For 9 crystals that contain indium I calculated the density, mean nearest-neighbour distance and band gap with HSE06, using VASP 6.6.1. The results are in the table.

| crystal | structure | density (g/cm³) | mean nearest-neighbour distance (Å) | band gap (eV) |
|---|---|---|---|---|
| GaInCu2Se4 | I-4 | 5.6 | 2.45 | 1.142 |
| In4SeC2S | I-4 | 5.8 | 2.30 | 1.307 |
| InAs | rock salt | 6.9 | 2.83 | 0.000 |
| Al2InAs3 | I-4m2 | 4.4 | 2.49 | 1.879 |
| In3AuP2Te2 | P-4m2 | 6.1 | 2.63 | 0.169 |
| LiInSi2O6 | C2/c | 4.0 | 1.70 | 5.679 |
| InAsO3 | R3m | 5.0 | 1.86 | 4.243 |
| ScInCu2S4 | P222_1 | 4.0 | 2.37 | 2.151 |
| InCdAgSe3 | Cc | 5.5 | 2.60 | 0.909 |

The mean nearest-neighbour distance and the band gap tended to move in opposite directions: where the mean nearest-neighbour distance was larger, the band gap was mostly smaller. This did not hold for Al2InAs3 compared with GaInCu2Se4. With a larger mean nearest-neighbour distance of 2.49 Å against 2.45 Å, Al2InAs3 still had a larger band gap, 1.879 eV against 1.142 eV. Of all the crystals in the table, InAs came out with the largest mean nearest-neighbour distance, 2.83 Å, while LiInSi2O6 came out with the smallest mean nearest-neighbour distance, 1.70 Å.